**The band gaps of some crystals that contain selenium**

For 11 crystals that contain selenium, we worked out the band gaps. The method was HSEsol, and the program was VASP. The table shows the values. Before these calculations, the structures had been relaxed with a different method, r2SCAN+D3(BJ). We did not calculate the mean atomic mass. It comes directly from the formula of each crystal.

```
crystal      structure  band gap (eV)  mean atomic mass (u)
Ga5SbTe7Se2       P3m1          0.000                 101.4
Bi5SbTe7Se2       P3m1          0.328                 147.9
NbSe2         P6_3/mmc          0.000                  83.6
Sn3Se4S2          P3m1          1.282                  81.8
Pt3MoTe2Se6       Pmm2          0.000                 117.5
InSbSe3            R3m          0.774                  94.7
WSe2          P6_3/mmc          1.471                 113.9
W3MoTe2Se6        Pmm2          1.208                 114.7
Bi2Te2Se          R-3m          0.582                 150.4
Mo2TeSeS2         P3m1          0.904                  77.1
TaSe2             R-3m          0.000                 113.0
```

Looking at the band gap and the mean atomic mass together, we find no clear relation between them.